### Calculated maximum zone-centre phonon frequency without LO shift, mean nearest-neighbour distance and minimum optical phonon frequency of crystals that contain antimony

The following table covers 15 crystals that contain antimony. Their maximum zone-centre phonon frequency without LO shift, mean nearest-neighbour distance and minimum optical phonon frequency are not measured values but results of PET-MAD-S 1.6 calculations that I carried out with UPET 0.3.1.

| crystal | structure | max. phonon at Γ, no LO shift (cm⁻¹) | mean nearest-neighbour distance (Å) | min. optical phonon at Γ (cm⁻¹) |
|---|---|---|---|---|
| LiSbS2 | R-3m | 279.8 | 2.715 | -44.6 |
| AlSbP2Br2 | P2/m | 459.9 | 2.473 | -81.8 |
| KNa2SbI6 | P4/m | 242.0 | 3.150 | -75.2 |
| AlGa3Sb2As2 | Cm | 354.8 | 2.514 | 54.4 |
| In3SbAs2 | P3m1 | 210.9 | 2.667 | 37.0 |
| TaSbO5 | I4mm | 998.5 | 1.897 | -160.3 |
| AuPd2SnSb | P3m1 | 196.2 | 2.715 | 40.4 |
| AlGa3Sb2N2 | Cmm2 | 678.6 | 2.133 | -231.9 |
| InB3Sb4 | Pm | 573.8 | 2.343 | 44.0 |
| AlGa3SbP3 | Pmm2 | 430.6 | 2.413 | 65.6 |
| Au2PdSn2Sb | P-4m2 | 146.8 | 2.822 | -31.3 |
| Na3Sb | P6_3/mmc | 207.0 | 3.112 | 41.2 |
| K2AgSbS4 | Fddd | 385.4 | 2.621 | -28.2 |
| Al4In4Sb3AsP4 | R3m | 414.4 | 2.474 | 41.4 |
| Al2SbP | R3m | 409.0 | 2.458 | 74.9 |

KNa2SbI6 has the largest mean nearest-neighbour distance in the table, at 3.150 Å, while TaSbO5 has the smallest, at 1.897 Å. As a tendency, the mean nearest-neighbour distance and the maximum zone-centre phonon frequency without LO shift run in opposite directions: the crystals whose mean nearest-neighbour distance is larger mostly have a maximum zone-centre phonon frequency without LO shift that is lower. The tendency does not hold for KNa2SbI6 and AuPd2SnSb. The mean nearest-neighbour distance is 3.150 Å for KNa2SbI6 and 2.715 Å for AuPd2SnSb, so it is larger for KNa2SbI6, whereas the maximum zone-centre phonon frequency without LO shift of KNa2SbI6 (242.0 cm⁻¹) is higher than that of AuPd2SnSb (196.2 cm⁻¹).

As is customary, imaginary phonon frequencies appear in this table with a negative sign. A structure that has one is not stable in its present form.